**Calculated mean nearest-neighbour distance and density for crystals of space group I4_1/amd that contain selenium**

For 7 crystals of space group I4_1/amd that contain selenium I calculated the mean nearest-neighbour distance and density with PET-OMAD-S, using UPET. The results are in the table. I took the mean atomic mass directly from the formula, as it did not come out of the calculations.

```json
[
  {"crystal": "Bi2Se", "mean nearest-neighbour distance (Å)": 2.92, "density (g/cm³)": 8.809, "mean atomic mass (u)": 165.6},
  {"crystal": "Sb2Se", "mean nearest-neighbour distance (Å)": 2.84, "density (g/cm³)": 6.407, "mean atomic mass (u)": 107.5},
  {"crystal": "As2Se", "mean nearest-neighbour distance (Å)": 2.62, "density (g/cm³)": 6.064, "mean atomic mass (u)": 76.3},
  {"crystal": "InCuSe2", "mean nearest-neighbour distance (Å)": 2.57, "density (g/cm³)": 7.032, "mean atomic mass (u)": 84.1},
  {"crystal": "P2Se", "mean nearest-neighbour distance (Å)": 2.47, "density (g/cm³)": 4.618, "mean atomic mass (u)": 47.0},
  {"crystal": "YVSe4", "mean nearest-neighbour distance (Å)": 2.36, "density (g/cm³)": 4.689, "mean atomic mass (u)": 76.0},
  {"crystal": "CaCrSe4", "mean nearest-neighbour distance (Å)": 2.32, "density (g/cm³)": 4.165, "mean atomic mass (u)": 68.0}
]
```

Crystals with a higher density mostly had a higher mean atomic mass as well. InCuSe2 and Sb2Se did not fit this. The density of InCuSe2 was higher (7.032 g/cm³ against 6.407 g/cm³), but its mean atomic mass was lower, 84.1 u against 107.5 u. Sb2Se came out less dense than InCuSe2 even though its atoms were heavier. This was because they took up more room, 27.860 Å³ per atom against 19.854 Å³, and density is the mean atomic mass divided by the volume per atom. The density ranged from 4.165 g/cm³ for CaCrSe4 up to 8.809 g/cm³ for Bi2Se.